This table holds calculated density, minimum direct gap and mean nearest-neighbour distance for 14 crystals of space group R-3m. The method was PBE, and the program was GPAW.

```json
[
  {"crystal": "CsKBr2", "density (g/cm³)": 3.159, "minimum direct gap (eV)": 4.2, "mean nearest-neighbour distance (Å)": 3.464},
  {"crystal": "Na2BrCl", "density (g/cm³)": 2.664, "minimum direct gap (eV)": 4.2, "mean nearest-neighbour distance (Å)": 2.906},
  {"crystal": "K4ZnP2", "density (g/cm³)": 1.942, "minimum direct gap (eV)": 1.0, "mean nearest-neighbour distance (Å)": 2.846},
  {"crystal": "KLuS2", "density (g/cm³)": 4.603, "minimum direct gap (eV)": 3.2, "mean nearest-neighbour distance (Å)": 2.836},
  {"crystal": "NaInBr4", "density (g/cm³)": 4.155, "minimum direct gap (eV)": 1.3, "mean nearest-neighbour distance (Å)": 2.819},
  {"crystal": "LiScS2", "density (g/cm³)": 2.682, "minimum direct gap (eV)": 2.4, "mean nearest-neighbour distance (Å)": 2.602},
  {"crystal": "Li4PCl", "density (g/cm³)": 1.399, "minimum direct gap (eV)": 0.8, "mean nearest-neighbour distance (Å)": 2.461},
  {"crystal": "KTlO2", "density (g/cm³)": 7.013, "minimum direct gap (eV)": 1.0, "mean nearest-neighbour distance (Å)": 2.453},
  {"crystal": "LuOF", "density (g/cm³)": 9.096, "minimum direct gap (eV)": 5.0, "mean nearest-neighbour distance (Å)": 2.295},
  {"crystal": "Rb4PdPtF12", "density (g/cm³)": 4.240, "minimum direct gap (eV)": 1.6, "mean nearest-neighbour distance (Å)": 2.214},
  {"crystal": "ZnGeN2", "density (g/cm³)": 7.029, "minimum direct gap (eV)": 1.0, "mean nearest-neighbour distance (Å)": 2.099},
  {"crystal": "InBN2", "density (g/cm³)": 7.036, "minimum direct gap (eV)": 0.7, "mean nearest-neighbour distance (Å)": 2.005},
  {"crystal": "AlAgO2", "density (g/cm³)": 6.056, "minimum direct gap (eV)": 2.9, "mean nearest-neighbour distance (Å)": 1.989},
  {"crystal": "Cu7AgO4", "density (g/cm³)": 6.071, "minimum direct gap (eV)": 0.3, "mean nearest-neighbour distance (Å)": 1.890}
]
```

A higher density usually goes with a smaller mean nearest-neighbour distance in this table. CsKBr2 goes against this. Its density is higher than that of Li4PCl (3.159 g/cm³ against 1.399 g/cm³). Yet its mean nearest-neighbour distance is larger (3.464 Å against 2.461 Å). Of all entries, CsKBr2 shows the largest mean nearest-neighbour distance, 3.464 Å. At the other end is Cu7AgO4, with 1.890 Å.